**Crystals that contain germanium: shear modulus and minimum optical phonon frequency**

The calculations used PET-OMat-S as implemented in UPET 0.3.1. They were carried out for 8 crystals that contain germanium. The table gives the resulting shear modulus and minimum optical phonon frequency.

```
crystal              shear modulus (GPa)  min. optical phonon at Γ (cm⁻¹)
V2GeSn (Pmmm)                      50.29                          -107.11
Si4GeSn5 (Imm2)                    33.64                            53.02
FePtGe2 (P2_1)                     39.65                            74.98
InFe2Co4Ge (P4/nmm)                61.29                            84.66
ScNbGe2 (Pmn2_1)                   58.27                            87.67
Si3Ge (P3m1)                       56.31                            92.20
NbWSi2Ge2 (Amm2)                  124.91                           133.89
Si4GeC3 (P-43m)                   113.52                           202.03
```

Sorted by shear modulus, the table starts with Si4GeSn5 at 33.64 GPa. It ends with NbWSi2Ge2 at 124.91 GPa. Where the shear modulus is higher, the minimum optical phonon frequency is mostly higher too. InFe2Co4Ge does not fit this pattern when set beside Si3Ge. Its shear modulus is higher, 61.29 GPa against 56.31 GPa. Its minimum optical phonon frequency is lower, 84.66 cm⁻¹ against 92.20 cm⁻¹.

In the table, a minus sign marks a frequency as imaginary. Any imaginary frequency means the structure is not stable as given.